This table gives calculated values of the maximum zone-centre phonon frequency without LO shift, longitudinal speed of sound, elastic constant C11 and shear modulus for 19 crystals of four elements. The calculations used PET-OMat-S as implemented in UPET.

| crystal | structure | max. phonon at Γ, no LO shift (cm⁻¹) | longitudinal speed of sound (km/s) | C11 (GPa) | shear modulus (GPa) |
|---|---|---|---|---|---|
| LiNdMgHg | F-43m | 245.38 | 2.83 | 44.43 | 9.56 |
| Mn4Hg2SeS5 | P3m1 | 298.37 | 3.95 | 74.92 | 16.00 |
| CuGeAsSe | R3m | 268.88 | 4.26 | 98.98 | 26.99 |
| Zn2GeSnAs4 | I-4 | 243.53 | 4.35 | 82.44 | 32.65 |
| Nb2InAsS4 | P-3m1 | 419.13 | 4.48 | 131.12 | 24.24 |
| MnFe2Co5Pt2 | P4mm | 283.21 | 4.96 | 250.46 | 78.01 |
| MnFe2Ni8Pt | P4mm | 276.09 | 5.03 | 198.62 | 94.36 |
| Li2InBS4 | I-4 | 603.85 | 5.04 | 71.03 | 19.74 |
| HfW2Si3Ge3 | I4mm | 387.58 | 5.50 | 253.18 | 111.01 |
| Y2AlInN4 | P-4m2 | 602.00 | 5.93 | 214.67 | 45.32 |
| La2MnCoO6 | Fm-3m | 786.59 | 6.15 | 242.77 | 60.16 |
| La2TiFeO6 | Fm-3m | 749.13 | 6.17 | 275.14 | 74.60 |
| ZrNiRuSi2 | I-4m2 | 488.67 | 6.36 | 252.48 | 79.87 |
| KBaTa2O6 | Fm-3m | 793.54 | 6.41 | 366.79 | 102.26 |
| TiCo6Si2Ge4 | P-6m2 | 434.64 | 6.51 | 299.02 | 107.32 |
| HfNb2CN2 | P3m1 | 597.24 | 6.72 | 438.50 | 131.20 |
| Ti6NbCrC4 | P-6m2 | 678.56 | 7.05 | 310.42 | 58.57 |
| Li2TaPO6 | R-3 | 902.28 | 7.72 | 334.73 | 126.08 |
| Sc4AlIn2N7 | R3m | 636.56 | 7.84 | 361.58 | 112.53 |

As a rule, the crystals with the higher elastic constant C11 are also those whose longitudinal speed of sound is higher. One counterexample is CuGeAsSe, whose elastic constant C11 of 98.98 GPa is higher than that of Li2InBS4 (71.03 GPa), although its longitudinal speed of sound, 4.26 km/s, is lower than the 5.04 km/s of Li2InBS4. KBaTa2O6 is another exception: it has the higher elastic constant C11 (366.79 GPa against 310.42 GPa for Ti6NbCrC4), yet its longitudinal speed of sound is lower, at 6.41 km/s compared with 7.05 km/s. Of the crystals in the table, Sc4AlIn2N7 has the highest longitudinal speed of sound at 7.84 km/s, and LiNdMgHg has the lowest, at 2.83 km/s. Taking the 3 crystals that contain arsenic as a group, their mean longitudinal speed of sound is 4.36 km/s. The remaining crystals average 5.89 km/s.